So what we're looking at is minimum optical phonon frequency, lattice parameter a and formation energy for 12 crystals of space group Pm-3m that contain nitrogen, all calculated with SevenNet-l3i5 in SevenNet 0.13.0.

| crystal | min. optical phonon at Γ (cm⁻¹) | a (Å) | formation energy (eV/atom) |
|---|---|---|---|
| Ti3AlN | 171 | 4.13 | -1.000 |
| Ti3InN4 | 135 | 4.38 | -1.021 |
| Zr3InN4 | 122 | 4.65 | -1.128 |
| ZrHf3N4 | 117 | 4.55 | -1.773 |
| Sc3InN | 108 | 4.48 | -1.158 |
| VCo3N | 105 | 3.71 | -0.125 |
| Lu3InN | 80 | 4.69 | -1.043 |
| Y4PN3 | 13 | 5.14 | -1.455 |
| Nb4CN3 | -49 | 4.46 | -0.824 |
| Ta4CN3 | -66 | 4.43 | -0.839 |
| V4CN3 | -140 | 4.13 | -0.873 |
| Y3TiN4 | -333 | 4.77 | -1.538 |

Among these crystals, Y4PN3 has the largest lattice parameter a, 5.14 Å, while VCo3N has the smallest, 3.71 Å. A crystal with a larger lattice parameter a here usually has a lower formation energy, though it isn't a strict rule. Against the trend, Nb4CN3 has a larger lattice parameter a than Ti3AlN, 4.46 Å against 4.13 Å, and a formation energy that is higher, -0.824 eV/atom against -1.000 eV/atom. Now follow one series down a group of the periodic table: V4CN3 4.13 Å, Nb4CN3 4.46 Å, Ta4CN3 4.43 Å. Here the lattice parameter a doesn't move in one direction all the way.

A quick word on the signs in this table. Negative phonon frequencies here represent imaginary frequencies, which tell us that the structure is not stable in the form we gave it.